## Minimum direct gaps in a set of crystals that contain oxygen

Below are the minimum direct gaps of 14 crystals that contain oxygen. They were calculated with LDA. The program was CP2K. The geometries come from an earlier relaxation with PBE, a separate method. The mean atomic mass is not a result of the calculations. It follows from the formula of each crystal.

```
crystal        structure  minimum direct gap (eV)  mean atomic mass (u)
ScInCu2O4          P-3m1                     0.89                 43.86
AlIn3Cd2O8          R-3m                     0.90                 51.73
Cs6IClO2           P-6m2                     1.23                 99.18
TiO2            P4_2/mnm                     1.69                 26.62
TiSnPb2O6           Pmm2                     1.72                 67.70
Si2GeSnO8           Cmm2                     1.89                 31.29
La2TiPbO6            R-3                     2.13                 62.89
SnSiO4                C2                     2.72                 35.13
KScZr2O6            Pmm2                     3.42                 36.25
LaScAl2O6            R32                     3.74                 33.38
Y2Si2O7             C2/m                     4.62                 31.45
Si2GeO6             C222                     4.64                 24.98
LaOF        half-Heusler                     5.09                 57.97
La2SO6              C2/c                     5.37                 45.10
```

No crystal in the table has a minimum direct gap above that of La2SO6, which is 5.37 eV. None has a minimum direct gap below that of ScInCu2O4, which is 0.89 eV. No clear link between the mean atomic mass and the minimum direct gap appears in this table. The 4 crystals that contain lanthanum have a mean minimum direct gap of 4.08 eV. The remaining crystals have a mean of 2.37 eV. Si2GeSnO8 and Y2Si2O7 have nearly the same mean atomic mass, 31.29 u and 31.45 u. Their minimum direct gap differs clearly, with 1.89 eV against 4.62 eV.